The table below lists the density, mean nearest-neighbour distance and formation energy of 8 crystals of space group R3m that contain antimony, all calculated with PBE+D3(BJ) in SIESTA.

| crystal | density (g/cm³) | mean nearest-neighbour distance (Å) | formation energy (eV/atom) |
|---|---|---|---|
| Mg2SbCl | 3.44 | 2.68 | -0.723 |
| BiSbSe3 | 6.79 | 2.89 | -0.362 |
| BiSbTeSe2 | 6.90 | 2.94 | -0.270 |
| AlInSbAs | 4.83 | 2.57 | -0.178 |
| Al2In3Sb2As3 | 4.94 | 2.62 | -0.154 |
| GaIn4Sb3P2 | 5.26 | 2.64 | -0.074 |
| AlInBiSb | 5.78 | 2.74 | 0.036 |
| InBSbP | 5.26 | 2.20 | 0.118 |

Among these crystals, BiSbTeSe2 has the largest mean nearest-neighbour distance (2.94 Å). The smallest value, 2.20 Å, is found for InBSbP. As a general pattern, the density tends to be higher where the mean nearest-neighbour distance is larger. Some crystals may not follow it. Not every pair follows it. Compare Mg2SbCl and InBSbP: the mean nearest-neighbour distance of Mg2SbCl is 2.68 Å, that of InBSbP is 2.20 Å, but for the density we find 3.44 g/cm³ for Mg2SbCl and 5.26 g/cm³ for InBSbP, so the density of Mg2SbCl is lower.